### Computed minimum direct gaps across crystals of space group I-42m

Calculations with PBE in Quantum ESPRESSO give the minimum direct gaps shown here. The set holds 6 crystals of space group I-42m. Before these calculations, the crystal structures had been relaxed with another method, PBEsol. Unlike the other values, the mean atomic mass is not computed. It is read off the formula.

```
crystal    mean atomic mass (u)  minimum direct gap (eV)
Hf3TiO8                    59.3                     3.58
ZrAl2PbO6                  44.8                     2.87
SrCaZr2O6                  40.6                     3.86
Zr3GeO8                    39.5                     4.27
LaYAl2O6                   37.8                     3.72
LuScAl2O6                  37.0                     3.14
```

Compare mean atomic mass with minimum direct gap. No clear pattern emerges in this table. Split the table in two. The 3 crystals that contain aluminium average 3.24 eV in minimum direct gap, the others 3.90 eV.